# Poisson's ratio, Fermi velocity, elastic constant C44 and elastic constant C13 computed for a set of crystals of space group P-4m2 that contain carbon

Below are the Poisson's ratio, Fermi velocity, elastic constant C44 and elastic constant C13 of 6 crystals of space group P-4m2 that contain carbon. They were calculated with VASP, using PBEsol.

| crystal | Poisson's ratio | mean Fermi velocity (×10⁵ m/s) | C44 (GPa) | C13 (GPa) |
|---|---|---|---|---|
| Al2TeC | 0.3072 | 4.360 | 47.01 | 65 |
| NbSiC2 | 0.3929 | 3.516 | 53.54 | 150 |
| TiVC2 | 0.3587 | 3.786 | 66.18 | 162 |
| HfTaC2 | 0.3453 | 6.018 | 78.63 | 164 |
| WSiC2 | 0.3579 | 4.081 | 65.94 | 177 |
| TaNbC2 | 0.3518 | 6.059 | 79.65 | 182 |

Poisson's ratio and Fermi velocity tended to move in opposite directions: where the Poisson's ratio was higher, the Fermi velocity was mostly lower. TaNbC2 was an exception when compared with Al2TeC. Its Poisson's ratio was higher, 0.3518 against 0.3072, and yet its Fermi velocity was higher, 6.059 ×10⁵ m/s against 4.360 ×10⁵ m/s. Of all entries, the Fermi velocity of TaNbC2 was highest (6.059 ×10⁵ m/s), and that of NbSiC2 was lowest (3.516 ×10⁵ m/s).